**Calculated band gaps for a set of crystals of space group C2/c**

Using mBJ within VASP, we calculated the band gaps of 12 crystals of space group C2/c. The results are collected in the table. All calculations were performed on structures previously relaxed at the r2SCAN level. The mean atomic mass listed in the table is derived from the composition rather than from the calculations.

| crystal | band gap (eV) | mean atomic mass (u) |
|---|---|---|
| LuAlSi2O7 | 6.209 | 33.65 |
| NaMgAlSe3 | 2.367 | 51.87 |
| AgSbS2 | 1.744 | 73.44 |
| LuTiSi2O7 | 2.191 | 35.55 |
| Y2Ge2O7 | 6.237 | 39.55 |
| Sc3InN4 | 1.989 | 38.21 |
| Li2TiO3 | 3.618 | 18.29 |
| VAg3O4 | 1.877 | 54.82 |
| LuBiO4 | 1.792 | 74.66 |
| YGa2N3 | 2.785 | 45.06 |
| Li2ZrO3 | 4.949 | 25.52 |
| YAl2N3 | 2.553 | 30.82 |

Among the crystals considered, Y2Ge2O7 has the largest band gap (6.237 eV), while AgSbS2 has the smallest (1.744 eV). The data indicate an inverse tendency: where the mean atomic mass is higher, the band gap is mostly smaller. This tendency is not without exceptions. Although Y2Ge2O7 has the higher mean atomic mass (39.55 u against 30.82 u for YAl2N3), its band gap of 6.237 eV is larger than that of YAl2N3, 2.553 eV. Likewise, YGa2N3 does not follow the trend when compared with LuTiSi2O7: its mean atomic mass is higher (45.06 u against 35.55 u), whereas its band gap, at 2.785 eV, is larger than the 2.191 eV of LuTiSi2O7.